Computed maximum atomic spin moment and gap between filled and empty levels of point defects in crystals that contain aluminium

Each row of the table is one of 9 point defects in crystals that contain aluminium, and the columns give the maximum atomic spin moment and gap between filled and empty levels. All values come from calculations with PBE, run in SIESTA. Before these calculations, all structures were relaxed with a different method, PBEsol.

| crystal | crystal structure | defect | max. spin moment of an atom (μB) | gap between filled and empty levels (eV) |
|---|---|---|---|---|
| MnAlInO4 | Imma | O vacancy (next to 2 Al, 1 In and 1 Mn), cell of 27 atoms | 4.58 | 1.199 |
| GaAl3N4 | P-43m | Al vacancy, cell of 31 atoms | 0.63 | 0.521 |
| Al2GaInO6 | Cm | Al vacancy (4-fold site), cell of 29 atoms | 0.58 | 0.052 |
| AlBN2 | P3m1 | N vacancy (next to 1 B), −1% biaxial strain in the (0001) plane, cell of 35 atoms | 0.45 | 0.694 |
| AlInCdO4 | R3m | In vacancy, cell of 27 atoms | 0.41 | 0.000 |
| LiAlO2 | P4_12_12 | Al interstitial, cell of 33 atoms | 0.22 | 0.440 |
| Al5InN6 | P2/m | Al vacancy (site 2 of 3), cell of 23 atoms | 0.16 | 0.000 |
| Al5BN6 | R3 | Pb-doped, cell of 48 atoms | 0.16 | 0.000 |
| LaAlO3 | R-3c | Cd-doped, cell of 40 atoms | 0.11 | 0.000 |

There is a tendency, with some exceptions, for the maximum atomic spin moment to be larger in crystals where the gap between filled and empty levels is larger. Compare the N vacancy in AlBN2 with the Al vacancy in GaAl3N4. Although the N vacancy in AlBN2 has the larger gap between filled and empty levels (0.694 eV, against 0.521 eV for the Al vacancy in GaAl3N4), its maximum atomic spin moment of 0.45 μB is smaller than the 0.63 μB of the Al vacancy in GaAl3N4.